## Crystals that contain manganese: minimum direct gap and maximum atomic spin moment

For 8 crystals that contain manganese, the minimum direct gap and maximum atomic spin moment were calculated with PBE+U in SIESTA. The results are listed in the table below. All calculations used structures previously relaxed with PBE.

| crystal | structure | minimum direct gap (eV) | max. spin moment of an atom (μB) |
|---|---|---|---|
| MnIn2O4 | spinel | 1.0 | 4.70 |
| MnSnO3 | R-3 | 1.1 | 4.60 |
| MnO2 | Pnma | 1.9 | 2.88 |
| MnGeO3 | R-3 | 2.0 | 4.56 |
| TiMnO3 | R-3 | 2.6 | 4.49 |
| ZrMnO3 | R-3 | 3.5 | 4.58 |
| HfMnO3 | R-3 | 3.9 | 4.60 |
| MnCO3 | R-3c | 4.4 | 4.70 |

In the series TiMnO3 4.49 μB, ZrMnO3 4.58 μB, HfMnO3 4.60 μB, one element is replaced at each step by the next element down its group, and the maximum atomic spin moment increases every time. Here the maximum atomic spin moment and the minimum direct gap do not vary together in any recognizable way.